This screening covers 13 films that contain phosphorus. For each crystal, the ionisation energy, electron affinity and minimum direct gap were computed at the PBE level using GPAW 26.7.0. All calculations start from structures that PBEsol had already relaxed.

| crystal | crystal structure | film | ionisation energy (eV) | electron affinity (eV) | minimum direct gap (eV) |
|---|---|---|---|---|---|
| Al2AsP(11-20) | R3m | 5.9 Å | 5.435 | 5.13 | 0.30 |
| AlGa2As2P(11-20) | P3m1 | 5.9 Å | 5.238 | 4.94 | 0.54 |
| AsP(11-20) | R3m | 5.4 Å | 4.973 | 4.66 | 0.56 |
| AlGa2In3P6(100) | C2 | 6.0 Å | 5.390 | 4.65 | 0.76 |
| InBP2(11-20) | P3m1 | 3.6 Å | 5.264 | 4.40 | 0.87 |
| AlGaSbP(11-20) | P3m1 | 8.2 Å | 4.910 | 3.65 | 1.31 |
| ZnSiP2(11-20) | R3m | 3.8 Å | 5.748 | 4.21 | 1.57 |
| GaIn2P3(100) | I-4m2 | 4.0 Å | 5.249 | 3.63 | 1.62 |
| AlP(110) | zinc blende | 7.7 Å | 5.670 | 4.25 | 1.79 |
| Al3SbAsP(010) | Cm | 4.1 Å | 5.384 | 3.55 | 1.99 |
| Ga2PN(11-20) | P3m1 | 3.5 Å | 5.468 | 3.14 | 2.33 |
| TaPO5(100) | – | 10 Å, O at the surface | 7.306 | 4.98 | 2.54 |
| NaPF6(001) | Fm-3m | 11.7 Å | 9.066 | 2.19 | 6.88 |

Of all crystals listed, Al2AsP(11-20) has the largest electron affinity (5.13 eV). NaPF6(001) has the smallest electron affinity (2.19 eV). Electron affinity and minimum direct gap tend to move in opposite directions. Where the electron affinity is larger, the minimum direct gap is usually smaller. TaPO5(100) and AlGaSbP(11-20) run against this trend. TaPO5(100) has the larger electron affinity (4.98 eV against 3.65 eV). Yet its minimum direct gap is larger, at 2.54 eV against 1.31 eV.